Covered here: 12 crystals that contain nickel, each with its mean nearest-neighbour distance and density of states near the Fermi level as calculated by LAK in VASP.

| crystal | structure | mean nearest-neighbour distance (Å) | DOS within 0.2 eV of the Fermi level (states/eV per atom) |
|---|---|---|---|
| Ni2Pd2SiGe | P4mm | 2.38 | 0.16 |
| YNiC2 | Amm2 | 1.84 | 0.28 |
| NiRuSiGe | P4mm | 2.51 | 0.32 |
| Ni3Cu3Sn2 | R-3m | 2.60 | 0.41 |
| NiGe | CsCl type | 2.58 | 0.45 |
| Al4Ni3 | R-3m | 2.46 | 0.54 |
| Ni2Si | P6_3/mmc | 2.34 | 0.56 |
| Ni5SiAs | P4/mmm | 2.40 | 0.59 |
| TaNiSi | half-Heusler | 2.46 | 0.64 |
| AlNi2 | I4/mmm | 2.46 | 0.65 |
| Co2NiIr | P3m1 | 2.53 | 0.77 |
| FeNi | CsCl type | 2.51 | 1.43 |

No clear relation between mean nearest-neighbour distance and density of states near the Fermi level appears in this table. Similar mean nearest-neighbour distance need not mean similar density of states near the Fermi level: Co2NiIr (2.53 Å, 0.77 states/eV per atom) and FeNi (2.51 Å, 1.43 states/eV per atom) show this. Among all entries, Ni3Cu3Sn2 shows the largest mean nearest-neighbour distance (2.60 Å) and YNiC2 the smallest (1.84 Å).